Computed volume per atom, density of states near the Fermi level and density for crystals that contain copper

For 10 crystals that contain copper, we calculate the volume per atom, density of states near the Fermi level and density with MS-B86bl, running the calculations in VASP 6.6.1, and collect the results in the table below.

| crystal | structure | volume per atom (Å³) | DOS within 0.2 eV of the Fermi level (states/eV per atom) | density (g/cm³) |
|---|---|---|---|---|
| Sr2CuO3 | Immm | 15.032 | 0.118 | 5.3 |
| Al3Cu4 | I4/mmm | 12.947 | 0.190 | 6.1 |
| Ca2CuO3 | Immm | 12.963 | 0.118 | 4.1 |
| Ta3Cu4 | I4/mmm | 14.260 | 0.708 | 13.3 |
| TiCu7 | Fm-3m | 12.233 | 0.674 | 8.4 |
| Ba2CuO3 | Immm | 17.420 | 0.117 | 6.1 |
| Cu3AsS4 | P-43m | 18.536 | 0.304 | 4.4 |
| In2Cu | I4/mcm | 19.537 | 0.378 | 8.3 |
| AlNiCuIr | Pmmm | 12.301 | 0.430 | 11.5 |
| ZrNi4Cu | F-43m | 12.338 | 0.562 | 8.7 |

The density of states near the Fermi level ranges from 0.117 states/eV per atom for Ba2CuO3 up to 0.708 states/eV per atom for Ta3Cu4. Crystals with a higher density of states near the Fermi level mostly have a higher density as well. With a density of states near the Fermi level of 0.304 states/eV per atom, Cu3AsS4 outranks Ba2CuO3 at 0.117 states/eV per atom. Its density, however, comes out lower: 4.4 g/cm³ for Cu3AsS4 against 6.1 g/cm³ for Ba2CuO3. TiCu7 and AlNiCuIr break the pattern too. TiCu7 has the higher density of states near the Fermi level, 0.674 states/eV per atom against 0.430 states/eV per atom, yet its density of 8.4 g/cm³ is lower than the 11.5 g/cm³ of AlNiCuIr. The mean density of states near the Fermi level reaches 0.118 states/eV per atom in the 3 crystals that contain oxygen and 0.464 states/eV per atom in the remaining crystals.